Table of distance to the site's neighbours, change in volume per atom and substitution energy for indium-doped crystals

For 12 indium-doped crystals, the distance to the site's neighbours, change in volume per atom and substitution energy were calculated with PBE+D3(BJ) using VASP 6.6.1 and are given below.

```json
[
  {"crystal": "TiMoSe4", "crystal structure": "P-6m2", "defect": "In-doped, cell of 24 atoms", "mean distance to neighbours (Å)": 2.7097, "change in volume (%)": 3.75, "substitution energy (eV)": 3.9},
  {"crystal": "TiPb2S6", "crystal structure": "P-3m1", "defect": "In-doped, cell of 36 atoms", "mean distance to neighbours (Å)": 2.6105, "change in volume (%)": -2.35, "substitution energy (eV)": -0.8},
  {"crystal": "TaMoS4", "crystal structure": "P-6m2", "defect": "In-doped, cell of 24 atoms", "mean distance to neighbours (Å)": 2.5743, "change in volume (%)": 3.91, "substitution energy (eV)": 4.9},
  {"crystal": "TiMoSe2S2", "crystal structure": "P-6m2", "defect": "In-doped, cell of 24 atoms", "mean distance to neighbours (Å)": 2.5858, "change in volume (%)": 2.44, "substitution energy (eV)": 3.8},
  {"crystal": "ReMo3S8", "crystal structure": "Pmm2", "defect": "In-doped, cell of 24 atoms", "mean distance to neighbours (Å)": 2.5413, "change in volume (%)": 2.80, "substitution energy (eV)": 5.1},
  {"crystal": "MgAl2Se2S2", "crystal structure": "R-3m", "defect": "In-doped, −2.4% biaxial strain in the (0001) plane, cell of 28 atoms", "mean distance to neighbours (Å)": 2.6348, "change in volume (%)": 0.76, "substitution energy (eV)": 2.9},
  {"crystal": "ZnSnTe2", "crystal structure": "R3m", "defect": "In-doped, cell of 28 atoms", "mean distance to neighbours (Å)": 2.8146, "change in volume (%)": 1.35, "substitution energy (eV)": 0.5},
  {"crystal": "ZrSnTeSe3", "crystal structure": "P3m1", "defect": "In-doped, cell of 24 atoms", "mean distance to neighbours (Å)": 2.7454, "change in volume (%)": -1.11, "substitution energy (eV)": 0.2},
  {"crystal": "SnS2", "crystal structure": "CdI2 type", "defect": "In-doped, cell of 27 atoms", "mean distance to neighbours (Å)": 2.6257, "change in volume (%)": -2.13, "substitution energy (eV)": 0.8},
  {"crystal": "SnSe2", "crystal structure": "CdI2 type", "defect": "In-doped, cell of 27 atoms", "mean distance to neighbours (Å)": 2.7703, "change in volume (%)": -1.35, "substitution energy (eV)": 0.4},
  {"crystal": "WMo3S8", "crystal structure": "Pmm2", "defect": "In-doped, cell of 24 atoms", "mean distance to neighbours (Å)": 2.5414, "change in volume (%)": 3.53, "substitution energy (eV)": 5.6},
  {"crystal": "W4Se7S", "crystal structure": "P3m1", "defect": "In-doped, cell of 36 atoms", "mean distance to neighbours (Å)": 2.7218, "change in volume (%)": 2.20, "substitution energy (eV)": 4.1}
]
```

As a tendency, the change in volume per atom is larger for the crystals with a higher substitution energy. The tendency fails for In-doped ReMo3S8 and In-doped TiMoSe4. Although In-doped ReMo3S8 has the higher substitution energy, 5.1 eV against 3.9 eV, its change in volume per atom of 2.80 % is smaller than the 3.75 % of In-doped TiMoSe4.